Below are maximum shift of a host atom and defect formation energy of 9 point defects in crystals that contain phosphorus, all computed with PET-MAD-S 1.6 using UPET 0.3.1.

```
crystal     crystal structure                                                       defect  max. shift of a host atom (Å)  defect formation energy (eV)
Ga2InSb2P                P3m1  Ga-on-Sb antisite (next to 3 Ga and 1 In), cell of 24 atoms                           0.20                          1.08
InBP2                     R3m              B-on-P antisite (4-fold site), cell of 28 atoms                           0.26                          1.33
ZnGeP2                  I-42d                            Cu interstitial, cell of 33 atoms                           0.11                          1.40
Rh2P             antifluorite                                 Rh vacancy, cell of 23 atoms                           0.06                          1.85
WP                    WC type                            P-on-W antisite, cell of 36 atoms                           0.09                          2.07
Ga2PN                     R3m                           Ga-on-P antisite, cell of 28 atoms                           0.19                          2.44
Ca3Ag3AsP2                P-6                            Ag interstitial, cell of 28 atoms                           1.22                          2.95
Al2GaAs2P                P3m1  Al-on-As antisite (next to 1 Al and 3 Ga), cell of 24 atoms                           0.10                          3.20
Ga3InAsP3                  Cm                            In interstitial, cell of 33 atoms                           1.55                          3.98
```

In this set, the maximum shift of a host atom does not follow the defect formation energy in any clear way. Values of maximum shift of a host atom run from 0.06 Å (the Rh vacancy in Rh2P) up to 1.55 Å (the In interstitial in Ga3InAsP3).

These defects carry no charge, and their energies assume atoms exchanged with the pure elements.